**Debye temperature, bulk modulus and minimum direct gap for a set of crystals that contain silicon**

Below are the Debye temperature, bulk modulus and minimum direct gap of 10 crystals that contain silicon. All values come from calculations with PBEsol in the unnamed plane-wave code.

```
crystal,elastic Debye temperature (K),bulk modulus (GPa),minimum direct gap (eV)
Si3N4 (I-43d),1010.1,260.57,4.1
Ba2TiSiO6 (Fm-3m),643.2,192.53,2.4
Sr2HfSiO6 (Fm-3m),611.3,197.04,4.3
TiSiN2O (Cc),546.7,108.17,2.5
SiGe (C2/m),450.6,81.12,0.8
HfTiSi2S8 (I-4m2),427.4,92.20,1.1
Sr3TaGa3Si2O14 (P321),425.8,100.82,4.1
ZnCuAgSiS4 (I-4),321.9,82.67,1.1
ZnAu2SiSe2S2 (C2),200.2,53.83,0.8
CdAg2SiSe4 (I-42m),191.2,58.32,0.3
```

On the whole, the bulk modulus and the minimum direct gap rise together: where the bulk modulus is higher, the minimum direct gap is mostly larger too. Compare Ba2TiSiO6 with Sr3TaGa3Si2O14: the bulk modulus is higher for Ba2TiSiO6 (192.53 GPa) than for Sr3TaGa3Si2O14 (100.82 GPa), while the minimum direct gap of Ba2TiSiO6 (2.4 eV) is smaller than that of Sr3TaGa3Si2O14 (4.1 eV). This is an exception to the tendency. The highest bulk modulus belongs to Si3N4, at 260.57 GPa. The lowest bulk modulus belongs to ZnAu2SiSe2S2, at 53.83 GPa.